For 13 crystals of space group R3m that contain oxygen, we calculated the volume per atom and density with MACE-MPA-0 in MACE 0.3.16, and the results are collected below. The mean atomic mass was worked out from the formula of each crystal, not from the calculations.

```
crystal      volume per atom (Å³)  mean atomic mass (u)  density (g/cm³)
GaFeAs2O6                    13.6                    37             4.53
ZnGaIn3CdO8                  13.2                    51             6.46
EuCO3                        13.2                    42             5.33
SrTiSnPbO6                   13.2                    56             7.03
NaNbO3                       13.1                    33             4.15
Ca3AsPO8                     12.5                    27             3.62
GaAgO2                       12.2                    52             7.14
GaInCuO4                     12.0                    45             6.15
AlAsO3                       12.0                    30             4.15
MgCu4O5                      11.8                    36             5.06
ScAlMgO4                     11.1                    23             3.43
MgAlGaO4                     10.6                    26             4.13
MgAl2O4                       9.7                    20             3.49
```

GaFeAs2O6 has the largest volume per atom in the table, at 13.6 Å³, while MgAl2O4 has the smallest volume per atom, at 9.7 Å³. Broadly speaking, crystals whose mean atomic mass is higher mostly have a larger volume per atom too. Comparing GaAgO2 and GaFeAs2O6 shows an exception. The mean atomic mass is higher for GaAgO2 (52 u) than for GaFeAs2O6 (37 u). The volume per atom, however, is smaller for GaAgO2 (12.2 Å³) than for GaFeAs2O6 (13.6 Å³). The same happens with GaInCuO4 and NaNbO3: GaInCuO4 has the higher mean atomic mass (45 u vs 33 u), while its volume per atom (12.0 Å³) is smaller than that of NaNbO3 (13.1 Å³). Averaged over the 4 entries that contain magnesium, the volume per atom comes to 10.8 Å³, against 12.8 Å³ for the remaining crystals.